**Data for films that contain selenium: ionisation energy, electron affinity, mean nearest-neighbour distance and band gap**

Below are 15 films that contain selenium with their ionisation energy, electron affinity, mean nearest-neighbour distance and band gap. All values are calculated, with PBEsol in GPAW.

```json
[
  {"crystal": "AlInTl2Se4(100)", "crystal structure": "I-42m", "film": "12.0 Å", "ionisation energy (eV)": 5.65, "electron affinity (eV)": 4.9, "mean nearest-neighbour distance (Å)": 2.66, "band gap (eV)": 0.7},
  {"crystal": "Cd2HgSe2S(100)", "crystal structure": "Imm2", "film": "8.5 Å", "ionisation energy (eV)": 5.65, "electron affinity (eV)": 4.6, "mean nearest-neighbour distance (Å)": 2.54, "band gap (eV)": 1.1},
  {"crystal": "InAgSe2(110)", "crystal structure": "I-42d", "film": "8.6 Å", "ionisation energy (eV)": 5.61, "electron affinity (eV)": 4.5, "mean nearest-neighbour distance (Å)": 2.55, "band gap (eV)": 1.1},
  {"crystal": "Pb2TeSe(010)", "crystal structure": "–", "film": "8 Å, Se at the surface", "ionisation energy (eV)": 4.83, "electron affinity (eV)": 4.4, "mean nearest-neighbour distance (Å)": 3.00, "band gap (eV)": 0.4},
  {"crystal": "MgHgSe2(11-20)", "crystal structure": "R3m", "film": "6.4 Å", "ionisation energy (eV)": 5.63, "electron affinity (eV)": 4.2, "mean nearest-neighbour distance (Å)": 2.55, "band gap (eV)": 1.4},
  {"crystal": "GeSnSeS(110)", "crystal structure": "Pmc2_1", "film": "11.7 Å", "ionisation energy (eV)": 4.89, "electron affinity (eV)": 4.1, "mean nearest-neighbour distance (Å)": 2.50, "band gap (eV)": 0.8},
  {"crystal": "Ca2Ge2Te3Se3(010)", "crystal structure": "Cm", "film": "9.6 Å", "ionisation energy (eV)": 4.80, "electron affinity (eV)": 4.0, "mean nearest-neighbour distance (Å)": 2.64, "band gap (eV)": 0.8},
  {"crystal": "Zn3TeSe2(10-10)", "crystal structure": "–", "film": "10 Å, Te at the surface", "ionisation energy (eV)": 4.85, "electron affinity (eV)": 3.8, "mean nearest-neighbour distance (Å)": 2.44, "band gap (eV)": 1.1},
  {"crystal": "BaSeS3(100)", "crystal structure": "P2_1/m", "film": "16.3 Å", "ionisation energy (eV)": 4.78, "electron affinity (eV)": 3.7, "mean nearest-neighbour distance (Å)": 2.40, "band gap (eV)": 1.1},
  {"crystal": "ZnCdSeS(11-20)", "crystal structure": "P3m1", "film": "4.0 Å", "ionisation energy (eV)": 6.11, "electron affinity (eV)": 3.6, "mean nearest-neighbour distance (Å)": 2.33, "band gap (eV)": 2.5},
  {"crystal": "Zn2TeSe(11-20)", "crystal structure": "P3m1", "film": "6.2 Å", "ionisation energy (eV)": 5.66, "electron affinity (eV)": 3.5, "mean nearest-neighbour distance (Å)": 2.44, "band gap (eV)": 2.1},
  {"crystal": "Cd3Te2Se(100)", "crystal structure": "Imm2", "film": "4.5 Å", "ionisation energy (eV)": 5.48, "electron affinity (eV)": 3.5, "mean nearest-neighbour distance (Å)": 2.63, "band gap (eV)": 2.0},
  {"crystal": "Al6SeC3S2(10-10)", "crystal structure": "P31m", "film": "10.4 Å", "ionisation energy (eV)": 4.84, "electron affinity (eV)": 3.3, "mean nearest-neighbour distance (Å)": 2.02, "band gap (eV)": 1.5},
  {"crystal": "BaSe(001)", "crystal structure": "rock salt", "film": "9.8 Å", "ionisation energy (eV)": 4.25, "electron affinity (eV)": 2.4, "mean nearest-neighbour distance (Å)": 3.24, "band gap (eV)": 1.8},
  {"crystal": "CsGaSe3(010)", "crystal structure": "P2_1/c", "film": "6.4 Å", "ionisation energy (eV)": 4.35, "electron affinity (eV)": 2.3, "mean nearest-neighbour distance (Å)": 2.62, "band gap (eV)": 2.0}
]
```

No crystal here has a band gap above that of ZnCdSeS(11-20) (2.5 eV) or below that of Pb2TeSe(010) (0.4 eV). In most pairs of crystals, the one with the larger band gap has the smaller electron affinity. One deviation concerns ZnCdSeS(11-20) and BaSe(001): with 2.5 eV against 1.8 eV, ZnCdSeS(11-20) has the larger band gap, yet its electron affinity, 3.6 eV, is larger than the 2.4 eV of BaSe(001). For the crystals that contain zinc, 3 in all, the band gap averages 1.9 eV, while the others average 1.2 eV.